### Calculated mean nearest-neighbour distance, minimum direct gap and lattice parameter c for crystals with the wurtzite structure

The rows hold 9 crystals with the wurtzite structure. Their mean nearest-neighbour distance, minimum direct gap and lattice parameter c are calculated values, obtained with r2SCAN+D3(BJ) in VASP 6.6.1.

```
crystal  mean nearest-neighbour distance (Å)  minimum direct gap (eV)   c (Å)
LiCl                                   2.346                      6.8  6.1654
LiBr                                   2.508                      5.7  6.6263
LiI                                    2.748                      5.1  7.3027
AlN                                    1.881                      5.0  4.9579
SiC                                    1.876                      4.5  5.0303
GaN                                    1.944                      2.4  5.1756
ZnSe                                   2.441                      2.0  6.5383
ZnO                                    1.968                      1.2  5.2086
CuCl                                   2.281                      1.0  6.2522
```

Lattice parameter c and mean nearest-neighbour distance go together, as a rule. A larger lattice parameter c mostly comes with a larger mean nearest-neighbour distance. Exceptions exist. Take SiC: its lattice parameter c, 5.0303 Å, is larger than that of AlN, 4.9579 Å. Yet its mean nearest-neighbour distance, 1.876 Å, is smaller than that of AlN, 1.881 Å. Replacing one element by the next in its group gives LiCl 6.1654 Å, LiBr 6.6263 Å, LiI 7.3027 Å. The lattice parameter c increases each time. LiI has the largest lattice parameter c in the table, 7.3027 Å. AlN has the smallest lattice parameter c, 4.9579 Å.